# Log entry: density of states near the Fermi level and work function of films with (001) faces

Table of density of states near the Fermi level and work function for 14 films with (001) faces. The calculations were done in VASP with optB86b-vdW. The structures used here were relaxed with PBEsol first.

\begin{tabular}{lrrrr}
\hline
crystal & crystal structure & film & DOS within 0.2 eV of the Fermi level (states/eV per atom) & work function (eV) \\
\hline
YSe(001) & rock salt & 14.2 Å & 0.45 & 2.93 \\
Ti2N(001) & I4\_1/amd & 11.0 Å & 0.61 & 3.73 \\
In4Au3Sn8(001) & – & 10 Å, In at the surface & 0.53 & 4.00 \\
ZrHfCu(001) & – & 11 Å, Hf at the surface & 1.35 & 4.21 \\
LuBi(001) & rock salt & 12.3 Å & 0.16 & 4.21 \\
Al2Cu(001) & – & 13 Å, Cu at the surface & 0.37 & 4.25 \\
HfTa2Si4Ge2(001) & C222 & 6.7 Å & 0.87 & 4.45 \\
Ta3Si2Ge4(001) & C2 & 6.7 Å & 0.90 & 4.46 \\
Al4NiCu(001) & – & 13 Å, Ni at the surface & 0.43 & 4.50 \\
AlCo(001) & P2\_13 & 6.8 Å & 1.34 & 4.70 \\
WMo2(001) & Fmmm & 6.7 Å & 0.97 & 4.81 \\
PtSi(001) & Pnma & 11.8 Å & 0.28 & 4.88 \\
Re2Si(001) & I4/mmm & 9.5 Å & 0.96 & 4.89 \\
CoNi2PtSi4(001) & P2\_1/m & 7.7 Å & 0.47 & 5.24 \\
\hline
\end{tabular}

The work function of CoNi2PtSi4(001) is largest in the table at 5.24 eV, while that of YSe(001) is smallest at 2.93 eV. Work function and density of states near the Fermi level look unrelated in this set, at least as far as we can tell from the table. With work function values of 4.88 eV and 4.89 eV, PtSi(001) and Re2Si(001) are almost level, yet their densities of states near the Fermi level differ clearly (0.28 states/eV per atom against 0.96 states/eV per atom).